We compute the volume per atom, elastic constant C44 and longitudinal speed of sound of 8 crystals that contain copper with PET-OMat-S, using UPET 0.3.1, and collect the results in the table.

```
crystal	structure	volume per atom (Å³)	C44 (GPa)	longitudinal speed of sound (km/s)
LiGa2CuTe4	I-42m	29.133	23.3	3.46
Cu3Se2	P4mm	17.014	12.0	3.78
In2CoCu	Heusler	16.083	49.6	3.87
YCu	CsCl type	20.908	35.5	4.35
MnZnAlCu	P4mm	13.189	93.3	5.38
Co2Cu2N	P4/mmm	10.892	64.4	5.70
Al2NiCu	Heusler	12.517	102.0	6.07
Al3CoNiCu	P3m1	12.256	54.8	6.25
```

A higher elastic constant C44 tends to go with a higher longitudinal speed of sound in this set. MnZnAlCu and Al3CoNiCu run against this tendency: MnZnAlCu has the higher elastic constant C44 of the two (93.3 GPa against 54.8 GPa), yet its longitudinal speed of sound, 5.38 km/s, is lower than that of Al3CoNiCu, 6.25 km/s. The elastic constant C44 reaches its maximum for Al2NiCu (102.0 GPa) and its minimum for Cu3Se2 (12.0 GPa).